### Results for crystals of space group P6_3/mmc: density and volume per atom

The calculations used PBE as implemented in VASP 6.6.1. They were carried out for 17 crystals of space group P6_3/mmc. The table gives the resulting density and volume per atom. The column of mean atomic mass was not calculated. It is derived from each formula.

```
crystal  density (g/cm³)  volume per atom (Å³)  mean atomic mass (u)
ZnBi3               10.0                 28.69                173.08
Ba3Hf                5.5                 44.66                147.62
Hf3N                13.1                 17.48                137.37
Os2O                18.1                 12.11                132.15
Hf2C                12.2                 16.71                123.00
IrRu4               14.2                 13.90                119.30
MoSb                 7.1                 25.44                108.86
Ag2Rh               10.8                 16.39                106.22
KI3                  3.9                 44.45                104.95
Sn3H                 6.5                 22.75                 89.28
As2Se                5.8                 21.76                 76.27
GaAs                 5.1                 23.55                 72.32
OsC2                 8.1                 14.69                 71.42
Si3Sn2               5.0                 21.43                 64.33
CaBeSe               3.6                 19.48                 42.69
Al3As                3.7                 17.55                 38.97
Si3C                 3.2                 12.62                 24.07
```

No crystal in the table exceeds the density of Os2O, which is 18.1 g/cm³. None falls below that of Si3C, which is 3.2 g/cm³. The density and the mean atomic mass tend to rise together. This holds for most, though not necessarily all, entries. An exception appears with Ag2Rh and Ba3Hf. With 10.8 g/cm³, Ag2Rh has the higher density, while Ba3Hf has 5.5 g/cm³. The mean atomic mass of Ag2Rh, 106.22 u, is lower than the 147.62 u of Ba3Hf. Despite heavier atoms, Ba3Hf has the lower density. This follows from its volume per atom of 44.66 Å³. The corresponding value for Ag2Rh is 16.39 Å³. The volume ratio exceeds the mass ratio. The tendency also fails for IrRu4 relative to ZnBi3. Here IrRu4 is the crystal with the higher density, 14.2 g/cm³ as opposed to 10.0 g/cm³. Its mean atomic mass, however, is lower than that of ZnBi3, with 119.30 u as opposed to 173.08 u. The heavier atoms of ZnBi3 would raise its density. Their larger volume lowers it more. The volumes per atom are 28.69 Å³ for ZnBi3 and 13.90 Å³ for IrRu4. This accounts for ZnBi3 being the less dense crystal. The volumes here come from PBE. They are usually slightly larger than measured, so the densities are slightly too low.